## A comparison of change in volume per atom, maximum gap near the Fermi level and distance to the site's neighbours in point defects in crystals that contain calcium

The table below lists the change in volume per atom, maximum gap near the Fermi level and distance to the site's neighbours of 12 point defects in crystals that contain calcium, calculated with r2SCAN in the unnamed code.

| crystal | crystal structure | defect | change in volume (%) | max. gap near the Fermi level (eV) | mean distance to neighbours (Å) |
|---|---|---|---|---|---|
| CaO2 | C2/c | 12.5% Y | 0.37 | 1.48 | 2.36 |
| Ca3SnO | Pm-3m | 25% Bi | 0.22 | 0.29 | 3.45 |
| CaSO4 | Cmcm | Y-doped, cell of 48 atoms | 0.62 | 6.47 | 2.49 |
| SrCaTi2O6 | I-42m | Bi-doped, cell of 40 atoms | 0.88 | 2.76 | 2.56 |
| Ca2Be4As3P | Cm | Si-doped, cell of 50 atoms | -0.10 | 0.78 | 2.28 |
| CaTiO3 | Pnma | V-doped, cell of 40 atoms | -0.34 | 1.62 | 1.93 |
| Ca2Ga2O5 | Ima2 | Pb-doped, cell of 36 atoms | 5.12 | 1.57 | 2.24 |
| CaWO4 | I4_1/a | 25% Ba | 7.29 | 4.73 | 2.65 |
| SrCaZn4P4 | C2/m | Al-doped, cell of 30 atoms | 0.29 | 0.97 | 2.39 |
| Ca5P8 | C2/m | La-doped, cell of 26 atoms | 0.60 | 1.28 | 3.07 |
| CaF2 | fluorite | 25% Ba | 11.72 | 7.18 | 2.57 |
| CaSb2O6 | P-31m | 4.17% N | 0.56 | 2.21 | 2.07 |

Of all entries, CaF2 with 25% Ba has the largest change in volume per atom and V-doped CaTiO3 the smallest change in volume per atom, at 11.72 % and -0.34 % respectively. For most pairs of crystals in the table, the one with the larger maximum gap near the Fermi level also has the larger change in volume per atom. V-doped CaTiO3 and Al-doped SrCaZn4P4 go against this tendency. V-doped CaTiO3 has the larger maximum gap near the Fermi level of the two (1.62 eV against 0.97 eV). Yet its change in volume per atom is smaller: -0.34 % against 0.29 %. Y-doped CaSO4 and Pb-doped Ca2Ga2O5 likewise do not follow the tendency. Y-doped CaSO4 shows the larger maximum gap near the Fermi level, 6.47 eV compared with 1.57 eV for Pb-doped Ca2Ga2O5, but its change in volume per atom, 0.62 %, is smaller than the 5.12 % of Pb-doped Ca2Ga2O5.